### Table of minimum direct gap and density: crystals that contain carbon

For 9 crystals that contain carbon we have calculated the minimum direct gap and density with r2SCAN+rVV10, and the runs were done in VASP. The results are tabulated below.

```
crystal     structure  minimum direct gap (eV)  density (g/cm³)
GePbC2          P-6m2                     0.39            7.133
SnC          P6_3/mmc                     0.41            5.260
TaBC2          P6_3mc                     0.56            8.469
ZrC       zinc blende                     0.77            5.226
Te2C             Cmce                     0.95            4.396
Te2C           rutile                     1.62            4.118
Mg2C     antifluorite                     1.99            2.547
Mg2C3            Pnnm                     2.96            2.268
H4CN2O        P-42_1m                     5.53            1.462
```

Minimum direct gap runs from 0.39 eV for GePbC2 up to 5.53 eV for H4CN2O. By and large, the density falls as the minimum direct gap rises. Crystals whose minimum direct gap is larger tend to have a density that is lower. Compare TaBC2 and GePbC2. Although TaBC2 has the larger minimum direct gap (0.56 eV, with 0.39 eV for GePbC2), its density is higher, at 8.469 g/cm³ against 7.133 g/cm³.